For 8 crystals of two elements, the electronic permittivity, density and volume per atom were calculated with r2SCAN+D3(BJ) in the unnamed plane-wave code. The values are collected in the following table.

```
crystal  structure  electronic relative permittivity  density (g/cm³)  volume per atom (Å³)
La2S3        P-3m1                               6.3            4.697                 26.44
TiO2      I4_1/amd                               6.0            3.909                 11.31
ZnS         P6_3mc                               5.4            4.197                 19.28
Ta2O5         Pmmn                               4.7            7.624                 13.75
SnO2      P4_2/nmc                               4.7            7.394                 11.28
AlN       wurtzite                               4.2            3.302                 10.30
GeO2        rutile                               4.0            6.268                  9.24
MgO      rock salt                               3.0            3.655                  9.15
```

For most pairs of crystals, the one with the higher electronic permittivity also has the larger volume per atom. TiO2 and ZnS run against this tendency. TiO2 has the higher electronic permittivity of the two (6.0 and 5.4), while its volume per atom is smaller (11.31 Å³ and 19.28 Å³). With 26.44 Å³, the volume per atom of La2S3 is the largest in the table. That of MgO, 9.15 Å³, is the smallest.